Below are band gap, formation energy, minimum optical phonon frequency and mean nearest-neighbour distance of 6 crystals of three elements. All values were calculated in VASP with revPBE+D3(BJ).

| crystal | band gap (eV) | formation energy (eV/atom) | min. optical phonon at Γ (cm⁻¹) | mean nearest-neighbour distance (Å) |
|---|---|---|---|---|
| Al3Sb2As (Imm2) | 1.05 | −0.1043 | 60.4 | 2.518 |
| Ca3GeO (Pm-3m) | 0.00 | −1.6818 | 102.7 | 2.525 |
| Al2TeSe (R3m) | 0.91 | −0.3838 | 55.3 | 2.539 |
| Ca3SnO (Pm-3m) | 0.00 | −1.7537 | 124.3 | 2.584 |
| Ca3PbO (Pm-3m) | 0.00 | −1.6538 | 107.3 | 2.597 |
| BaCa3O (Pm-3m) | 0.00 | −0.8382 | −144.4 | 2.855 |

Where the formation energy is higher, the minimum optical phonon frequency is mostly lower. Al3Sb2As is an exception: its formation energy is higher than that of BaCa3O (−0.1043 eV/atom against −0.8382 eV/atom), yet its minimum optical phonon frequency is higher (60.4 cm⁻¹ against −144.4 cm⁻¹).

The highest minimum optical phonon frequency belongs to Ca3SnO, at 124.3 cm⁻¹. The lowest minimum optical phonon frequency belongs to BaCa3O, at −144.4 cm⁻¹. Moving one element down its group does not shift the minimum optical phonon frequency in one direction: Ca3GeO 102.7 cm⁻¹, Ca3SnO 124.3 cm⁻¹, Ca3PbO 107.3 cm⁻¹.

In the table, a negative value stands for an imaginary frequency. Such a frequency shows that the structure is unstable in the given form.